A table of mean nearest-neighbour distance and formation energy for crystals of two elements

Below you will find 9 crystals of two elements, together with their mean nearest-neighbour distance and formation energy. These numbers were calculated using VASP and TPSS. Only the mean atomic mass column was not calculated in this way: it is taken from the formula.

```
crystal	structure	mean nearest-neighbour distance (Å)	formation energy (eV/atom)	mean atomic mass (u)
BN	wurtzite	1.57	-1.1918	12.4
MoN	wurtzite	1.99	-0.0862	55.0
Sc6O	P-31m	2.24	-0.8673	40.8
ZnS	wurtzite	2.35	-0.7746	48.7
Y6O	P-31m	2.44	-0.8368	78.5
AlSb	Pa-3	2.66	-0.0323	74.4
InAs	zinc blende	2.67	-0.2078	94.9
Nb3Pt	Pm-3n	2.67	-0.3727	118.4
CdAu3	Fm-3m	2.87	-0.1021	175.8
```

As a rule, crystals with a larger mean nearest-neighbour distance also have a higher mean atomic mass, though there are exceptions. Compare Sc6O with MoN. Although Sc6O has the larger mean nearest-neighbour distance of the two (2.24 Å and 1.99 Å), its mean atomic mass of 40.8 u is lower than the 55.0 u of MoN. Of the crystals in the table, CdAu3 has the largest mean nearest-neighbour distance, at 2.87 Å, and BN has the smallest, at 1.57 Å.